Computed change in volume per atom, distance to the site's neighbours, substitution energy and density of states near the Fermi level for silver-doped crystals that contain silicon

The table below lists the change in volume per atom, distance to the site's neighbours, substitution energy and density of states near the Fermi level of 10 silver-doped crystals that contain silicon, all calculated with PBEsol in the unnamed code.

| crystal | crystal structure | defect | change in volume (%) | mean distance to neighbours (Å) | substitution energy (eV) | DOS within 0.4 eV of the Fermi level (states/eV per atom) |
|---|---|---|---|---|---|---|
| CoNi3Si8 | Cmmm | Ag-doped, cell of 24 atoms | 4.541 | 2.491 | 3.498 | 0.26 |
| Ni3PtSi4 | Pm | Ag-doped, cell of 32 atoms | 2.327 | 2.582 | 2.488 | 0.30 |
| Ni2PtIrSi4 | Pm | Ag-doped, cell of 32 atoms | 1.909 | 2.660 | 1.902 | 0.28 |
| WSi2 | I4/mmm | Ag-doped, cell of 27 atoms | 1.686 | 2.660 | 2.937 | 0.29 |
| RuSi | CsCl type | Ag-doped, cell of 32 atoms | 1.528 | 2.596 | 3.708 | 0.28 |
| TiReSi | P-62m | Ag-doped, cell of 27 atoms | 0.933 | 2.489 | 1.770 | 0.35 |
| Pt2Si | I4/mmm | Ag-doped, cell of 24 atoms | 0.876 | 2.719 | 1.652 | 0.27 |
| NiPdSi2 | Pmn2_1 | Ag-doped, cell of 32 atoms | 0.843 | 2.611 | 2.157 | 0.30 |
| Ti2NiPtSi2 | Pmn2_1 | Ag-doped, cell of 24 atoms | 0.659 | 2.716 | 2.452 | 0.53 |
| Pt4Si3Ge | Pm | Ag-doped, cell of 32 atoms | 0.646 | 2.711 | 1.889 | 0.27 |

Among the entries, Ag-doped Ti2NiPtSi2 has the highest density of states near the Fermi level at 0.53 states/eV per atom, while Ag-doped CoNi3Si8 has the lowest, at 0.26 states/eV per atom. No evident connection between the density of states near the Fermi level and the change in volume per atom emerges from these data. Each defect is taken as neutral, and its energy is referred to the pure elements as the source and sink of atoms.